## Table of maximum gap near the Fermi level and maximum atomic spin moment for point defects in crystals that contain hafnium

The table below lists the maximum gap near the Fermi level and maximum atomic spin moment of 8 point defects in crystals that contain hafnium, calculated with r2SCAN in VASP. Note the two steps: the structures were relaxed with PBEsol, and the properties were calculated afterwards with a different method.

```json
[
  {"crystal": "HfO2", "crystal structure": "P2_1/c", "defect": "25% Y", "max. gap near the Fermi level (eV)": 4.47, "max. spin moment of an atom (μB)": 0.247},
  {"crystal": "ZrHfO4", "crystal structure": "P2_1/m", "defect": "12.5% F", "max. gap near the Fermi level (eV)": 3.93, "max. spin moment of an atom (μB)": 0.352},
  {"crystal": "Rb2Hf2O5", "crystal structure": "P4/mmm", "defect": "Hf vacancy, cell of 35 atoms", "max. gap near the Fermi level (eV)": 2.75, "max. spin moment of an atom (μB)": 0.501},
  {"crystal": "Hf3TiO8", "crystal structure": "P-43m", "defect": "Hf vacancy, cell of 23 atoms", "max. gap near the Fermi level (eV)": 3.07, "max. spin moment of an atom (μB)": 0.503},
  {"crystal": "HfSnO4", "crystal structure": "Cmmm", "defect": "Hf vacancy, cell of 23 atoms", "max. gap near the Fermi level (eV)": 2.66, "max. spin moment of an atom (μB)": 0.631},
  {"crystal": "HfSiO4", "crystal structure": "I4_1/amd", "defect": "Re-doped, cell of 48 atoms", "max. gap near the Fermi level (eV)": 2.10, "max. spin moment of an atom (μB)": 0.845},
  {"crystal": "HfTi2VO8", "crystal structure": "P2/m", "defect": "Li interstitial, cell of 25 atoms", "max. gap near the Fermi level (eV)": 1.30, "max. spin moment of an atom (μB)": 1.437},
  {"crystal": "HfCrCuSe4", "crystal structure": "P2/m", "defect": "Cu-on-Cr antisite, cell of 28 atoms", "max. gap near the Fermi level (eV)": 0.22, "max. spin moment of an atom (μB)": 3.083}
]
```

The largest maximum atomic spin moment in the table belongs to the Cu-on-Cr antisite in HfCrCuSe4 and the smallest maximum atomic spin moment to HfO2 with 25% Y. Crystals with a larger maximum atomic spin moment tend to have a smaller maximum gap near the Fermi level. The Hf vacancy in Hf3TiO8 and the Hf vacancy in Rb2Hf2O5 go against this tendency. The maximum atomic spin moment is 0.503 μB for the Hf vacancy in Hf3TiO8 and 0.501 μB for the Hf vacancy in Rb2Hf2O5, so it is larger for the Hf vacancy in Hf3TiO8, but the maximum gap near the Fermi level of the Hf vacancy in Hf3TiO8 is larger: 3.07 eV compared with 2.75 eV.